### Electron affinity and band gap of films that contain selenium

The table below lists the electron affinity and band gap of 14 films that contain selenium, calculated with HSE06 in VASP. Before these calculations, all structures had been relaxed with PBEsol.

| crystal | crystal structure | film | electron affinity (eV) | band gap (eV) |
|---|---|---|---|---|
| Sn3Se2S(10-10) | P-3m1 | 10.8 Å | 4.1 | 0.5 |
| Ge2SnSe3(11-20) | P3m1 | 6.0 Å | 4.0 | 0.7 |
| HgSe(110) | zinc blende | 13.1 Å | 4.8 | 0.9 |
| SnSe(110) | rock salt | 8.4 Å | 3.7 | 1.1 |
| Ga2HgSe2(010) | – | 9 Å, Se at the surface | 3.8 | 1.4 |
| HgCdSe2(11-20) | P3m1 | 8.7 Å | 4.2 | 1.9 |
| GaCuSe2(110) | I-42d | 9.9 Å | 3.8 | 2.1 |
| ZnHgSe2(11-20) | P3m1 | 8.3 Å | 4.1 | 2.1 |
| CdHg2Se3(11-20) | P3m1 | 4.3 Å | 3.8 | 2.2 |
| Cd2HgSeS2(11-20) | P3m1 | 6.3 Å | 3.9 | 2.3 |
| Cd2SeS(11-20) | P3m1 | 10.5 Å | 3.9 | 2.5 |
| ZnCdSe2(010) | Cm | 6.2 Å | 3.5 | 2.9 |
| RbLiSe(100) | P4/nmm | 20.5 Å | 1.5 | 3.0 |
| K3Ca3Se2C3O7F3(11-20) | – | 8 Å, Se at the surface | 2.0 | 3.7 |

Of all the crystals listed, HgSe(110) comes out with the largest electron affinity (4.8 eV), while RbLiSe(100) has the smallest (1.5 eV). As a rule, the band gap goes down as the electron affinity goes up, though not in every case. It does not hold for Cd2HgSeS2(11-20) and SnSe(110). Here the crystal with the larger electron affinity, Cd2HgSeS2(11-20) (3.9 eV against 3.7 eV), is also the one whose band gap is larger (2.3 eV against 1.1 eV). The 6 crystals that contain mercury have a mean electron affinity of 4.1 eV, the others one of 3.3 eV.